### Transverse speed of sound and lattice parameter a across crystals of space group I-4m2 that contain nitrogen

Transverse speed of sound and lattice parameter a, calculated with PBEsol in the unnamed code, for 14 crystals of space group I-4m2 that contain nitrogen. Values are below.

| crystal | transverse speed of sound (km/s) | a (Å) |
|---|---|---|
| Hf4CN2 | 2.9 | 4.521 |
| Zr2Mo2CN | 3.2 | 4.438 |
| Ta2Mo2CN | 3.5 | 4.334 |
| Ga2InN3 | 3.6 | 3.283 |
| ZrHf2TaN4 | 3.6 | 4.480 |
| ZrHf2NbN4 | 3.9 | 4.486 |
| ZrHfNb2N4 | 3.9 | 4.456 |
| Hf2TiNbN4 | 4.0 | 4.413 |
| TiMoN | 4.0 | 4.202 |
| ZrHf2TiN4 | 4.1 | 4.460 |
| HfTi2TaN4 | 4.2 | 4.336 |
| Zr2HfTiN4 | 4.4 | 4.475 |
| ZrHfTi2N4 | 4.6 | 4.394 |
| ZrTiNb2N4 | 4.6 | 4.392 |

In this table, transverse speed of sound does not track lattice parameter a in any visible way. Lattice parameter a is almost equal for Hf4CN2 and ZrHf2TaN4, at 4.521 Å and 4.480 Å. But transverse speed of sound is 2.9 km/s for Hf4CN2 and 3.6 km/s for ZrHf2TaN4. 3 crystals contain carbon. Their mean transverse speed of sound is 3.2 km/s. The others average 4.1 km/s.